Listed below are 8 crystals of space group R-3m together with their mean nearest-neighbour distance, density and minimum direct gap, as calculated in CP2K 2026.2 at the rev-vdW-DF2 level.

```
crystal	mean nearest-neighbour distance (Å)	density (g/cm³)	minimum direct gap (eV)
NaInBr4	2.8083	4.26	1.19
NaInCl4	2.6710	3.17	2.08
LuAgO2	2.1248	8.31	2.61
ScTlSe2	2.8694	6.49	1.07
NaInF4	2.2056	4.49	4.05
Cs4HgP2	3.1068	4.17	0.91
YGaN2	2.2761	6.35	1.67
LiAlO2	1.9724	3.34	6.39
```

The minimum direct gap and the mean nearest-neighbour distance tend to move in opposite directions: a larger minimum direct gap mostly goes with a smaller mean nearest-neighbour distance. One case running against this is NaInCl4, whose minimum direct gap (2.08 eV) exceeds that of YGaN2 (1.67 eV) while its mean nearest-neighbour distance (2.6710 Å) is larger than that of YGaN2 (2.2761 Å).